### Crystals of space group F-43m that contain rhodium: computed lattice parameter a and elastic constant C11

I calculated the lattice parameter a and elastic constant C11 of 6 crystals of space group F-43m that contain rhodium with SevenNet-0 in SevenNet 0.13.0. The results are in the table.

```json
[
  {"crystal": "LiYbRhSb", "a (Å)": 6.619, "C11 (GPa)": 108.7},
  {"crystal": "LiYRhSb", "a (Å)": 6.670, "C11 (GPa)": 121.5},
  {"crystal": "LiScRhSb", "a (Å)": 6.455, "C11 (GPa)": 122.4},
  {"crystal": "AlCuAgRh", "a (Å)": 6.147, "C11 (GPa)": 136.3},
  {"crystal": "AlAgRhRu", "a (Å)": 6.221, "C11 (GPa)": 174.5},
  {"crystal": "TiNbRhMo", "a (Å)": 6.339, "C11 (GPa)": 235.4}
]
```

The lattice parameter a ranges from 6.147 Å for AlCuAgRh to 6.670 Å for LiYRhSb. On the whole, the lattice parameter a is smaller where the elastic constant C11 is higher. An exception is TiNbRhMo: its elastic constant C11 is higher than that of AlCuAgRh (235.4 GPa against 136.3 GPa), yet its lattice parameter a is larger (6.339 Å against 6.147 Å). Of the crystals, 3 contain antimony. Their mean lattice parameter a is 6.581 Å, that of the others 6.236 Å.